I calculated the elastic constant C12 and volume per atom of 20 crystals that contain germanium with PET-MAD-S 1.6, running UPET, and set out the values in the table below.

```
crystal	structure	C12 (GPa)	volume per atom (Å³)
MoGeC2	R3m	84.85	12.5
Hf2GeN4	I-42d	148.20	12.6
Si4GeSn3C8	R3m	94.97	12.7
Si5Ge2C3	I-4m2	83.98	13.8
WMoSi2Ge2	P4mm	103.75	14.1
GeSn5N8	I-4	106.24	14.4
RuGe	P2_13	123.51	14.4
RuMoGe	P-6m2	205.68	14.6
AlMo6Ge	Pm-3	85.76	15.1
TaRuGe	P4/nmm	91.57	16.0
Ta2GeSnC2	P3m1	98.48	17.1
Ge3Sn3P2N6	P-6	66.31	17.3
Si9Ge2C	P3m1	57.07	19.0
Si4Ge5C	R3m	51.80	19.5
Si4Ge2SnC	P3m1	55.58	19.7
Si11Ge	P3m1	53.71	20.4
Si7Ge	P-43m	58.40	20.5
Si7Ge	I-42m	58.59	20.5
GeSn2C	R3m	40.51	21.9
Ge4TeSe3	R3m	19.94	25.3
```

No crystal in the table exceeds RuMoGe in elastic constant C12 (205.68 GPa), and none falls below Ge4TeSe3 (19.94 GPa). Looking down the table, I see that the crystals with a higher elastic constant C12 mostly show a smaller volume per atom. A counterexample: RuMoGe (elastic constant C12 205.68 GPa, volume per atom 14.6 Å³) and MoGeC2 (elastic constant C12 84.85 GPa, volume per atom 12.5 Å³). The elastic constant C12 of RuMoGe is higher, yet its volume per atom is larger. A further exception concerns Ta2GeSnC2 and Si5Ge2C3: Ta2GeSnC2 has the higher elastic constant C12 (98.48 GPa against 83.98 GPa), yet its volume per atom of 17.1 Å³ is larger than the 13.8 Å³ of Si5Ge2C3. The mean elastic constant C12 is 140.25 GPa for the 3 crystals that contain ruthenium and 74.60 GPa for all the others.